I used SevenNet with SevenNet-l3i5 to calculate the volume per atom, density and formation energy of the 11 crystals of space group P4/mmm in this table.

| crystal | volume per atom (Å³) | density (g/cm³) | formation energy (eV/atom) |
|---|---|---|---|
| Mg3ZnS4 | 17.6 | 3.13 | -1.1840 |
| Sr2ZrTiO6 | 13.6 | 5.01 | -3.1459 |
| SrCaCu2O4 | 12.8 | 5.18 | -1.7489 |
| Sn4TeSe2S | 28.3 | 5.82 | -0.3680 |
| Sr2SnPbO6 | 14.9 | 6.67 | -1.8826 |
| NbV3 | 14.8 | 6.90 | 0.0535 |
| CaSn2Pb | 28.5 | 7.06 | -0.3480 |
| In2Pd | 22.2 | 8.36 | -0.3631 |
| NbCo2Rh | 13.2 | 9.90 | -0.2409 |
| TaCo2Cu | 12.5 | 12.07 | -0.1661 |
| IrRu | 14.3 | 17.04 | -0.0190 |

As a rule in this table, a higher density goes together with a higher formation energy. NbCo2Rh and NbV3 go against this. NbCo2Rh has the higher density of the two, 9.90 g/cm³ compared with 6.90 g/cm³, but its formation energy, -0.2409 eV/atom, is lower than the 0.0535 eV/atom of NbV3. Likewise, Sr2SnPbO6 does not follow the trend when set against Mg3ZnS4: with 6.67 g/cm³ its density is higher than the 3.13 g/cm³ of Mg3ZnS4, and still its formation energy is lower (-1.8826 eV/atom vs. -1.1840 eV/atom). I get the highest density for IrRu, at 17.04 g/cm³, and the lowest density for Mg3ZnS4, at 3.13 g/cm³.